### Table of density of states near the Fermi level and distance to the site's neighbours for point defects in crystals that contain oxygen

For 13 point defects in crystals that contain oxygen I calculated the density of states near the Fermi level and distance to the site's neighbours with r2SCAN in VASP. The results are in the table that follows.

| crystal | crystal structure | defect | DOS within 0.4 eV of the Fermi level (states/eV per atom) | mean distance to neighbours (Å) |
|---|---|---|---|---|
| VPbO3 | P4mm | 4.17% N | 0.101 | 1.6254 |
| BaCuO2 | Cmcm | 12.5% N | 0.294 | 1.8416 |
| WO2 | rutile | 6.25% N | 0.300 | 1.9423 |
| Ag5Pb2O6 | P-31m | 25% Al | 0.065 | 1.9680 |
| IrO2 | rutile | Hf-doped, cell of 24 atoms | 0.447 | 2.0400 |
| HfTeO | P3m1 | 25% N | 0.129 | 2.0805 |
| CaNi3O4 | Pm-3n | S-doped, cell of 32 atoms | 0.318 | 2.0828 |
| NbO | Pm-3m | Ta-doped, cell of 24 atoms | 0.350 | 2.0944 |
| BaBiO3 | C2/m | 16.7% C | 0.351 | 2.2041 |
| Sr2TiNbO6 | I4/m | K-doped, cell of 30 atoms | 0.188 | 2.8417 |
| NbPbO3 | cubic perovskite | Ga-doped, cell of 40 atoms | 0.359 | 2.9006 |
| Ba2TaSnO6 | P4/mmm | 25% K | 0.081 | 2.9356 |
| Ba2ZrTaO6 | P4/mmm | K-doped, cell of 30 atoms | 0.159 | 2.9582 |

No crystal in the table exceeds Hf-doped IrO2 in density of states near the Fermi level (0.447 states/eV per atom), and none falls below Ag5Pb2O6 with 25% Al (0.065 states/eV per atom). Knowing the density of states near the Fermi level of a crystal in this set tells me little about its distance to the site's neighbours.